Band gap, effective electron mass and volume per atom computed for crystals of space group C2/m

The unnamed code was used to calculate the band gap, effective electron mass and volume per atom of 8 crystals of space group C2/m with r2SCAN, and the results were entered in the table. The mean atomic mass listed for each crystal followed from its formula and was not computed.

| crystal | mean atomic mass (u) | band gap (eV) | electron mass (mₑ) | volume per atom (Å³) |
|---|---|---|---|---|
| SrCaCd4As4 | 87.7 | 0.7 | 0.072 | 25.1 |
| Ba2Sn3O8 | 58.4 | 2.8 | 0.375 | 16.2 |
| Ca2Ge3O8 | 32.8 | 3.9 | 0.388 | 11.6 |
| NaBiO3 | 56.0 | 1.6 | 0.394 | 15.0 |
| Cd2P2O7 | 36.3 | 3.7 | 0.422 | 12.5 |
| NaLi3H8Cl4O4 | 12.9 | 6.0 | 0.464 | 11.8 |
| ScInN2 | 46.9 | 1.8 | 0.481 | 12.0 |
| Sc2Sn2O7 | 39.9 | 3.5 | 0.491 | 14.4 |

- The crystals with the higher mean atomic mass generally had the smaller band gap.
- The tendency did not hold for Ba2Sn3O8 and NaBiO3. With a higher mean atomic mass (58.4 u against 56.0 u), Ba2Sn3O8 nevertheless had the larger band gap of the two (2.8 eV against 1.6 eV).
- NaLi3H8Cl4O4 showed the largest band gap in the table (6.0 eV), while the smallest band gap, 0.7 eV, was found for SrCaCd4As4.